Computed values of maximum atomic spin moment and work function for films that contain iron

In the table I have put together the maximum atomic spin moment and work function of 9 films that contain iron. I calculated every value myself in SIESTA at the optB88-vdW level. The atomic positions and cell shapes come from a relaxation that I had done before with PBEsol.

\begin{tabular}{lrrrr}
\hline
crystal & crystal structure & film & max. spin moment of an atom (μB) & work function (eV) \\
\hline
FeTe2(001) & Pnnm & 3.8 Å & 1.697 & 4.560 \\
MnFeNiPd(110) & P4mm & 5.7 Å & 4.144 & 4.460 \\
Fe6GeSn(0001) & – & 8 Å, Ge at the surface & 2.527 & 4.519 \\
Fe2NiPt(110) & Pmmm & 6.3 Å & 2.932 & 4.938 \\
ZrFe2Si2(100) & I4/mmm & 5.7 Å & 1.405 & 4.500 \\
Fe2CoPd(001) & Cmcm & 8.1 Å & 3.040 & 4.644 \\
FeNi(11-20) & WC type & 7.4 Å & 2.991 & 3.994 \\
Mn2Fe3(010) & Fmmm & 7.8 Å & 2.505 & 4.732 \\
FeCo2(001) & – & 8 Å, Fe at the surface & 2.757 & 4.870 \\
\hline
\end{tabular}

I found the largest maximum atomic spin moment for MnFeNiPd(110), at 4.144 μB, while the smallest belongs to ZrFe2Si2(100), at 1.405 μB. I could not find any clear relation between the work function and the maximum atomic spin moment in this table. Fe6GeSn(0001) and ZrFe2Si2(100) have nearly the same work function (4.519 eV and 4.500 eV), but their maximum atomic spin moments are clearly different, at 2.527 μB and 1.405 μB. The mean maximum atomic spin moment is 3.356 μB among the 3 crystals that contain nickel and 2.322 μB among those that do not.